The table lists mean nearest-neighbour distance, Fermi velocity and density for 7 crystals with the bcc structure, calculated with r2SCAN+SOC in the unnamed plane-wave code.

| crystal | mean nearest-neighbour distance (Å) | mean Fermi velocity (×10⁵ m/s) | density (g/cm³) |
|---|---|---|---|
| Ta | 2.86 | 5.9 | 16.65 |
| Hf | 3.06 | 3.8 | 13.41 |
| Zr | 3.10 | 4.1 | 6.60 |
| Sb | 3.27 | 14.3 | 7.51 |
| Bi | 3.46 | 11.5 | 10.84 |
| Ra | 4.55 | 3.6 | 5.19 |
| Rb | 4.97 | 8.2 | 1.50 |

The table shows a tendency for the mean nearest-neighbour distance to be smaller in crystals whose density is higher. Against the trend, Bi, although its density (10.84 g/cm³) is higher than that of Zr (6.60 g/cm³), has a mean nearest-neighbour distance of 3.46 Å, which is larger than the 3.10 Å of Zr. Across the table, the mean nearest-neighbour distance ranges from 2.86 Å for Ta to 4.97 Å for Rb.